### Calculated ionisation energy and minimum direct gap for single layers that contain chlorine

Each of the 12 single layers that contain chlorine in the table was calculated with HSEsol in VASP 6.6.1, and the columns give the ionisation energy and minimum direct gap that came out. We did not relax the structures with the same method. They had been relaxed with PBEsol before these calculations.

| crystal | ionisation energy (eV) | minimum direct gap (eV) |
|---|---|---|
| YCl3 | 9.4 | 6.533 |
| MgCl2 | 9.2 | 7.437 |
| ScCl3 | 9.1 | 5.483 |
| CaCdCl4 | 9.0 | 5.616 |
| CaZnCl4 | 8.9 | 5.840 |
| AlClO | 8.9 | 7.516 |
| GaCl3 | 8.9 | 5.498 |
| ZnCl2 | 8.8 | 6.194 |
| CaHgCl4 | 8.6 | 3.978 |
| BiCl3 | 8.4 | 4.313 |
| NaBiCl4 | 8.2 | 3.949 |
| LiBiCl4 | 8.1 | 4.064 |

A larger minimum direct gap is usually found in the crystals with a higher ionisation energy, although not in every case. The tendency does not hold for ScCl3 and ZnCl2. The ionisation energy of ScCl3 is higher, 9.1 eV compared with 8.8 eV, but its minimum direct gap, 5.483 eV, is smaller than that of ZnCl2, 6.194 eV. We see the same kind of deviation for YCl3 relative to AlClO. Its ionisation energy is higher (9.4 eV, compared with 8.9 eV for AlClO), and still its minimum direct gap is smaller, at 6.533 eV as opposed to 7.516 eV. The mean ionisation energy is 8.2 eV among the 3 crystals that contain bismuth and 9.0 eV among the rest. The ionisation energy spans the range from 8.1 eV for LiBiCl4 to 9.4 eV for YCl3.